# Results for crystals that contain indium: mean nearest-neighbour distance, bulk modulus, transverse speed of sound and shear modulus

For 11 crystals that contain indium, the following table gives the mean nearest-neighbour distance, bulk modulus, transverse speed of sound and shear modulus as calculated with SevenNet-0 in SevenNet.

| crystal | structure | mean nearest-neighbour distance (Å) | bulk modulus (GPa) | transverse speed of sound (km/s) | shear modulus (GPa) |
|---|---|---|---|---|---|
| InBSbAs | Pm | 2.364 | 22.27 | 1.27 | 9.4 |
| In3Sb2P | I-4m2 | 2.744 | 39.83 | 1.56 | 12.6 |
| In5As4P | I-4 | 2.629 | 44.06 | 1.88 | 18.4 |
| InRh | CsCl type | 2.808 | 157.69 | 1.90 | 38.3 |
| In3AsO6 | R3 | 2.100 | 98.04 | 1.94 | 24.1 |
| ScInCu2O4 | P312 | 1.929 | 128.86 | 2.45 | 32.0 |
| YV2InO8 | I-4 | 1.853 | 137.44 | 2.70 | 36.9 |
| Al2In3P5 | Imm2 | 2.446 | 65.54 | 2.80 | 30.1 |
| YAl4Ga2InO12 | R3 | 1.946 | 190.82 | 3.50 | 62.9 |
| TaInSi2O8 | I-4m2 | 1.722 | 214.94 | 3.67 | 81.9 |
| Mg3ScAl3In2O12 | Cm | 1.956 | 154.36 | 3.76 | 60.9 |

The bulk modulus and the shear modulus largely go together: a higher bulk modulus usually comes with a higher shear modulus. The tendency does not hold for InRh and Mg3ScAl3In2O12. With 157.69 GPa against 154.36 GPa, InRh has the higher bulk modulus, yet its shear modulus is lower: 38.3 GPa against 60.9 GPa.

TaInSi2O8 has the highest bulk modulus in the table, 214.94 GPa, and InBSbAs has the lowest, 22.27 GPa. Splitting the table, we find a mean bulk modulus of 49.81 GPa for the 3 crystals that contain phosphorus and of 138.05 GPa for the rest.